The table below lists the mean nearest-neighbour distance, effective electron mass, effective hole mass and ionisation energy of 7 single layers that contain tellurium, all calculated with PBEsol in the unnamed plane-wave code.

```
crystal       mean nearest-neighbour distance (Å)  electron mass (mₑ)  hole mass (mₑ)  ionisation energy (eV)
PbBi2Te4                                    3.111                 0.1            0.25                     5.4
Pb3Bi5SbTe12                                3.092                 0.1            0.25                     5.3
Bi4Sb2Te7S2                                 2.905                 0.1            0.26                     5.3
Pb3BiSb5Te12                                3.064                 0.1            0.28                     5.1
PbSb2Te4                                    3.062                 0.1            0.31                     5.1
Bi4Sb2TeS8                                  2.717                 0.1            0.44                     5.9
Bi4Sb2Te9                                   3.036                 0.1            0.49                     5.2
```

Splitting the table helps here. The 4 crystals that contain lead average 0.27 mₑ in effective hole mass, while the rest average 0.40 mₑ. Now compare mean nearest-neighbour distance with effective hole mass. On the whole, the crystals with a larger mean nearest-neighbour distance are the ones whose effective hole mass is smaller. Compare PbSb2Te4 and Bi4Sb2Te7S2. PbSb2Te4 has the larger mean nearest-neighbour distance, 3.062 Å against 2.905 Å. But its effective hole mass, 0.31 mₑ, is larger than the 0.26 mₑ of Bi4Sb2Te7S2.